### Volume per atom and minimum direct gap for a set of crystals of three elements

The table below lists the volume per atom and minimum direct gap of 11 crystals of three elements, all calculated with r2SCAN+rVV10 in the unnamed plane-wave code.

```json
[
  {"crystal": "MgSnO3 (R-3)", "volume per atom (Å³)": 11.2, "minimum direct gap (eV)": 3.73},
  {"crystal": "MgCN2 (P6_3/mmc)", "volume per atom (Å³)": 10.7, "minimum direct gap (eV)": 4.54},
  {"crystal": "WMoO6 (Pmc2_1)", "volume per atom (Å³)": 12.3, "minimum direct gap (eV)": 2.82},
  {"crystal": "HCCl2 (P2_1/c)", "volume per atom (Å³)": 16.9, "minimum direct gap (eV)": 5.59},
  {"crystal": "Zn2HgSe3 (P1)", "volume per atom (Å³)": 22.1, "minimum direct gap (eV)": 0.90},
  {"crystal": "ZrTiO4 (Pmma)", "volume per atom (Å³)": 12.8, "minimum direct gap (eV)": 2.62},
  {"crystal": "Rb2NiTe2 (Immm)", "volume per atom (Å³)": 33.1, "minimum direct gap (eV)": 1.00},
  {"crystal": "RuAsS (P2_1/c)", "volume per atom (Å³)": 16.1, "minimum direct gap (eV)": 1.37},
  {"crystal": "In4As3P (Amm2)", "volume per atom (Å³)": 27.4, "minimum direct gap (eV)": 0.32},
  {"crystal": "Li3PS4 (I-42m)", "volume per atom (Å³)": 19.2, "minimum direct gap (eV)": 3.25},
  {"crystal": "PtSnS4 (P2/m)", "volume per atom (Å³)": 20.9, "minimum direct gap (eV)": 1.58}
]
```

The minimum direct gap spans from 0.32 eV for In4As3P up to 5.59 eV for HCCl2. On the whole, a larger minimum direct gap goes with a smaller volume per atom in this table. HCCl2 and WMoO6 run against this tendency: the minimum direct gap of HCCl2 is larger (5.59 eV against 2.82 eV), yet its volume per atom is larger (16.9 Å³ against 12.3 Å³).